**Transverse speed of sound, bulk modulus and shear modulus in a set of crystals of space group I-4**

The table lists 10 crystals of space group I-4. For each, it gives the transverse speed of sound, bulk modulus and shear modulus. All values were calculated with PET-MAD-S 1.6 in UPET.

| crystal | transverse speed of sound (km/s) | bulk modulus (GPa) | shear modulus (GPa) |
|---|---|---|---|
| Si5CN8 | 7.0 | 279.9 | 175 |
| Li2AlInS4 | 2.8 | 43.7 | 21 |
| Al2CuAgS4 | 2.6 | 73.6 | 25 |
| Al2HgS4 | 2.4 | 43.5 | 24 |
| ZnCu2GeSe4 | 2.2 | 62.1 | 27 |
| Li2AlInSe4 | 2.1 | 35.8 | 18 |
| AlGaAg2Se4 | 1.8 | 53.7 | 18 |
| Li2AlInTe4 | 1.7 | 26.5 | 13 |
| CuAgHgSnSe4 | 1.6 | 52.1 | 16 |
| CaMgInAgSe4 | 1.5 | 42.5 | 10 |

There is a trend here. Where the bulk modulus is higher, the shear modulus is mostly higher as well. AlGaAg2Se4 and Al2HgS4 break this trend. AlGaAg2Se4 has the higher bulk modulus of the two, 53.7 GPa against 43.5 GPa. Yet its shear modulus is lower: 18 GPa against 24 GPa. Among these crystals, Si5CN8 has the highest bulk modulus. Li2AlInTe4 has the lowest one. Here the bulk modulus drops steadily: Li2AlInS4 43.7 GPa, Li2AlInSe4 35.8 GPa, Li2AlInTe4 26.5 GPa. The only change is one element, going down its group.